For each of 15 crystals of space group P2, the mean nearest-neighbour distance, effective hole mass and band gap were calculated with PBEsol using VASP 6.6.1 and are given in the table below.

| crystal | mean nearest-neighbour distance (Å) | hole mass (mₑ) | band gap (eV) |
|---|---|---|---|
| Zr2Si3GeO12 | 1.69 | 2.584 | 4.3 |
| TaAl2PO8 | 1.78 | 1.761 | 3.5 |
| La2TaNbO8 | 2.00 | 1.867 | 3.5 |
| YTaNbAlO8 | 1.93 | 1.895 | 3.4 |
| TaNbAl2O8 | 1.90 | 1.548 | 3.3 |
| NaInW2O8 | 1.91 | 2.505 | 3.0 |
| Ti3GeO8 | 1.88 | 1.722 | 2.1 |
| Si2GeSnS8 | 2.18 | 2.198 | 1.9 |
| V2GaInO8 | 1.82 | 1.105 | 1.6 |
| Ca2Ag3AuSi2S8 | 2.30 | 2.074 | 1.1 |
| Ga8As5P3 | 2.39 | 0.129 | 0.9 |
| Sc6AlInN8 | 2.18 | 0.453 | 0.6 |
| Zn6TeSe3S2 | 2.42 | 0.355 | 0.5 |
| Zn2PBr | 2.34 | 0.397 | 0.4 |
| SiGeSnSe6 | 2.35 | 0.250 | 0.3 |

- The extremes of mean nearest-neighbour distance are 2.42 Å for Zn6TeSe3S2 and 1.69 Å for Zr2Si3GeO12.
- Crystals with a larger band gap mostly have a smaller mean nearest-neighbour distance.
- Compare La2TaNbO8 and V2GaInO8. The band gap is 3.5 eV for La2TaNbO8 and 1.6 eV for V2GaInO8, and the mean nearest-neighbour distance is 2.00 Å for La2TaNbO8 and 1.82 Å for V2GaInO8. The crystal with the larger band gap thus has the larger mean nearest-neighbour distance, against the tendency.
- The comparison of YTaNbAlO8 with Ti3GeO8 gives another exception. The values of band gap are 3.4 eV for YTaNbAlO8 and 2.1 eV for Ti3GeO8, and those of mean nearest-neighbour distance are 1.93 Å and 1.88 Å. The band gap of YTaNbAlO8 is thus larger, while its mean nearest-neighbour distance is larger.